The table we put together listed the electron affinity, mean nearest-neighbour distance and minimum direct gap of 10 films with (100) faces that contain oxygen, all calculated with PBE in Quantum ESPRESSO.

```
crystal	crystal structure	film	electron affinity (eV)	mean nearest-neighbour distance (Å)	minimum direct gap (eV)
GeSnO4(100)	Pmn2_1	9.3 Å	6.285	1.90	0.40
SnSiO4(100)	Pmn2_1	6.0 Å	6.211	1.78	1.30
HfTiO4(100)	P-42_1m	7.1 Å	4.981	1.92	2.60
AlInO3(100)	C2/m	6.4 Å	4.211	1.87	2.55
ScInO3(100)	C2/m	5.8 Å	3.913	2.08	2.84
ZrO2(100)	–	7 Å, O at the surface	3.902	2.03	3.65
ScGaO3(100)	C2/m	6.3 Å	3.061	1.90	3.56
HfO2(100)	Pca2_1	5.3 Å	3.057	2.00	4.18
LaCuSeO(100)	P4/nmm	6.1 Å	2.306	2.34	1.02
K4I2O(100)	I4/mmm	5.4 Å	1.740	2.84	1.36
```

For electron affinity, the range ran from 1.740 eV for K4I2O(100) up to 6.285 eV for GeSnO4(100). On the whole, electron affinity and mean nearest-neighbour distance pulled in opposite directions here. Where the electron affinity was larger, the mean nearest-neighbour distance was mostly smaller. One exception was ScInO3(100) against ScGaO3(100). ScInO3(100) had the larger electron affinity (3.913 eV against 3.061 eV), yet its mean nearest-neighbour distance was larger, 2.08 Å against 1.90 Å.